Calculated maximum atomic spin moment, density of states near the Fermi level and degree of spin polarisation near the Fermi level of crystals of space group P-6m2

The table below gives the maximum atomic spin moment, density of states near the Fermi level and degree of spin polarisation near the Fermi level for 13 crystals of space group P-6m2, all of them calculated with PBEsol in GPAW 26.7.0. For the geometries, I used structures relaxed beforehand with a different method, PBE.

```
crystal,max. spin moment of an atom (μB),DOS within 0.2 eV of the Fermi level (states/eV per atom),degree of spin polarisation (%)
Y2MnCrO6,3.54,0.3,99.65
Co3Cu,1.65,1.0,67.03
Co5Pd,1.80,0.9,64.24
Co5Cu,1.66,0.9,61.45
AlCo6Mo,0.93,1.3,47.99
Co2PdIrGe2,1.18,1.0,47.27
NbCrN2,0.54,0.7,40.59
Cr3Co3Bi2,0.86,1.1,24.23
Mn3Al3Rh2,3.32,0.7,23.97
Cr3Fe3Bi2,2.33,1.0,22.76
Ru4SiGe,0.43,1.4,21.36
Mn3Cr3Bi2,2.12,0.9,20.42
Mn2PbSb,3.19,0.6,8.22
```

Of the crystals in the table, Ru4SiGe has the highest density of states near the Fermi level, 1.4 states/eV per atom, and Y2MnCrO6 has the lowest, 0.3 states/eV per atom. I observe a general tendency for the density of states near the Fermi level to be lower in crystals whose maximum atomic spin moment is larger, with some exceptions. An exception is Cr3Fe3Bi2: its maximum atomic spin moment of 2.33 μB is larger than that of NbCrN2 (0.54 μB), but its density of states near the Fermi level is higher, 1.0 states/eV per atom compared with 0.7 states/eV per atom.